### Computed net spin moment per atom, formation energy and volume per atom for crystals of four elements

The table lists the net spin moment per atom, formation energy and volume per atom of 10 crystals of four elements, calculated with PBEsol in VASP. The mean atomic mass column followed directly from each formula and was not calculated.

```
crystal      structure  net moment per atom (μB)  formation energy (eV/atom)  mean atomic mass (u)  volume per atom (Å³)
Li7Mn4RhO12         C2                       0.6                     -1.8796                    23                   8.6
FeCo3Ni3Pd       P-4m2                       1.2                      0.0154                    64                  11.0
Fe5Co2Ni2Pt     P4/mmm                       1.9                      0.0216                    71                  11.5
Fe5Co6NiPt2       P4mm                       1.8                     -0.0293                    77                  11.5
Zr2NbVO8          Cmm2                       0.2                     -3.0136                    38                  11.8
Ba2FeCuO6        Fm-3m                       0.4                     -1.7091                    49                  12.2
Mn3ZnAl5Cu3       P4mm                       0.5                     -0.2069                    46                  12.7
Ti3Co3Si2Ge        P-6                       0.0                     -0.8051                    50                  12.8
KMnTlF4           I4mm                       0.7                     -2.2708                    53                  16.7
MnSnSbN           P3m1                       0.7                      0.2641                    77                  20.1
```

- The highest formation energy in the table belonged to MnSnSbN (0.2641 eV/atom), the lowest to Zr2NbVO8 (-3.0136 eV/atom).
- Where the mean atomic mass was higher, the formation energy was usually higher too.
- Against this, KMnTlF4 had a higher mean atomic mass than Mn3ZnAl5Cu3 (53 u and 46 u), while its formation energy was lower (-2.2708 eV/atom and -0.2069 eV/atom).
- The mean formation energy was -2.2008 eV/atom for the 3 crystals that contain oxygen and -0.4301 eV/atom for all other entries.